I calculated the formation energy, effective hole mass and band gap of 11 crystals that contain cadmium with PBEsol in GPAW and list the results in the table below. Unlike the other columns, the mean atomic mass requires no calculation and is derived from the formula alone.

```
crystal	structure	formation energy (eV/atom)	hole mass (mₑ)	mean atomic mass (u)	band gap (eV)
TiCdB2O6	R-3	-2.40	1.073	28	2.78
MgTiCdSnO6	R3	-2.23	1.378	40	2.57
HfCd2SnO6	R3	-2.01	2.362	62	1.94
SrCdSn2O6	R3	-1.90	2.157	53	1.67
CaZnCd2O4	Amm2	-1.54	0.410	49	0.51
MgZnCd2O4	Pm	-1.52	0.363	47	0.49
ZnCdC2O6	R-3	-1.45	1.684	30	3.25
Rb2CdPbBr6	P4/mmm	-1.33	0.184	97	0.47
MgCd2SeS2	I-4m2	-0.87	0.361	65	1.30
Zn2CdSeS2	Imm2	-0.70	0.288	64	1.16
CdAg2SiSe2S2	C2	-0.38	0.985	72	0.61
```

As a rule, though not without exceptions, the crystals with a larger effective hole mass are also those whose band gap is larger. Compare SrCdSn2O6 and TiCdB2O6. The effective hole mass of SrCdSn2O6 is larger (2.157 mₑ against 1.073 mₑ), but its band gap is smaller (1.67 eV against 2.78 eV), contrary to the tendency. I find another exception in HfCd2SnO6 and ZnCdC2O6. With 2.362 mₑ against 1.684 mₑ, HfCd2SnO6 has the larger effective hole mass, but its band gap is smaller than that of ZnCdC2O6, at 1.94 eV compared with 3.25 eV. The effective hole mass ranges from 0.184 mₑ for Rb2CdPbBr6 to 2.362 mₑ for HfCd2SnO6. I find a mean effective hole mass of 1.966 mₑ for the 3 crystals that contain tin, and of 0.668 mₑ for all others.

The band gaps from PBEsol should be read as lower than what experiments usually find.